The band gaps of the 11 crystals that contain indium in the following table are calculated values, obtained with G0W0@PBE as implemented in VASP 6.6.1. Each structure entered these calculations after a prior relaxation with PBE. Unlike the other columns, the mean atomic mass is derived from the formula rather than calculated.

```
crystal            mean atomic mass (u)  band gap (eV)
Al2GaInP4 (R3m)                   45.30           1.93
In4AsP3 (P-43m)                   78.39           0.58
Al2InAs3 (P3m1)                   65.59           1.34
InAlN2 (Cm)                       42.45           1.95
TaInO4 (Cmmm)                     59.96           3.81
ScAl2InO6 (P-3m1)                 30.97           4.48
ScAl2InN4 (P2/m)                  33.72           2.79
ScInAsN (P3m1)                    62.18           0.68
GaInB2N4 (P-42m)                  32.77           2.73
Sc3InN4 (P-6m2)                   38.21           1.81
Al3InN4 (Pm)                      31.47           3.21
```

There is a general tendency for the mean atomic mass to be lower in crystals whose band gap is larger. This is not without exceptions. TaInO4, whose band gap of 3.81 eV is larger than that of GaInB2N4 (2.73 eV), has a mean atomic mass of 59.96 u, which is higher than the 32.77 u of GaInB2N4. The calculations do not establish that each of these crystals can be made, and some of them have so far existed only on paper.